Using UPET 0.3.1, PET-OMat-S calculations were carried out for 9 films that contain magnesium. The table holds their calculated surface energy and mean nearest-neighbour distance.

| crystal | crystal structure | film | surface energy (J/m²) | mean nearest-neighbour distance (Å) |
|---|---|---|---|---|
| MgCdTe2(11-20) | P3m1 | 4.6 Å | 0.202 | 2.77 |
| Ca2LiMg(110) | Heusler | 8.4 Å | 0.433 | 3.35 |
| MgGeAs2(010) | Pna2_1 | 4.2 Å | 0.446 | 2.43 |
| MgTiTlAg(110) | F-43m | 12.0 Å | 0.743 | 2.86 |
| MgAl2Si2(11-20) | P-3m1 | 4.1 Å | 0.820 | 2.54 |
| MgO(11-20) | wurtzite | 6.6 Å | 1.349 | 1.94 |
| Mg2SbN3(110) | Cmc2_1 | 5.1 Å | 1.507 | 1.99 |
| MgSiN2(100) | Pna2_1 | 7.9 Å | 1.841 | 1.77 |
| Mg3ZnO4(11-20) | R-3m | 4.5 Å | 2.028 | 2.06 |

Across the table, the mean nearest-neighbour distance ranged from 1.77 Å for MgSiN2(100) to 3.35 Å for Ca2LiMg(110). In general, the surface energy was lower where the mean nearest-neighbour distance was larger. Mg3ZnO4(11-20) and MgO(11-20) went against this tendency. Mg3ZnO4(11-20) had the larger mean nearest-neighbour distance (2.06 Å against 1.94 Å), yet its surface energy (2.028 J/m²) was higher than that of MgO(11-20) (1.349 J/m²).